Calculated mean nearest-neighbour distance and bulk modulus for crystals that contain zirconium

Using PBE+D3(BJ) in VASP 6.6.1, we computed the mean nearest-neighbour distance and bulk modulus of 18 crystals that contain zirconium. The table summarizes these results.

```
crystal,mean nearest-neighbour distance (Å),bulk modulus (GPa)
ZrTeSe (P-6m2),2.81,35.07
ZrSnSe2S2 (P2/m),2.62,35.60
ZrSiS (P4/nmm),2.59,139.55
ZrPtS4 (P3m1),2.47,46.03
ZrHf2Se2S4 (C2/m),2.56,37.49
ZrSiSe (P4/nmm),2.67,119.98
ZrSnCl8 (P2),2.40,11.27
ZrTe2 (Pa-3),2.90,68.64
Zr2Se3S (P-3m1),2.64,37.79
ZrTiS6 (Pm),2.29,44.09
Zr3HfP4I4 (P3m1),2.68,32.68
ZrHfSe4 (P2/m),2.67,36.73
ZrHfSn2Se4S4 (C2/m),2.61,35.53
ZrTi2S6 (P-3m1),2.46,41.92
ZrGeTe (P4/nmm),2.84,98.30
ZrSe2 (Pa-3),2.70,87.87
ZrPtSe2S2 (Pm),2.49,42.90
ZrHf2S6 (C2/m),2.54,39.99
```

The bulk modulus and the mean nearest-neighbour distance show no clear relation in this table. Averaged over the 3 crystals that contain tin, the bulk modulus is 27.47 GPa. The other crystals give a mean of 60.60 GPa.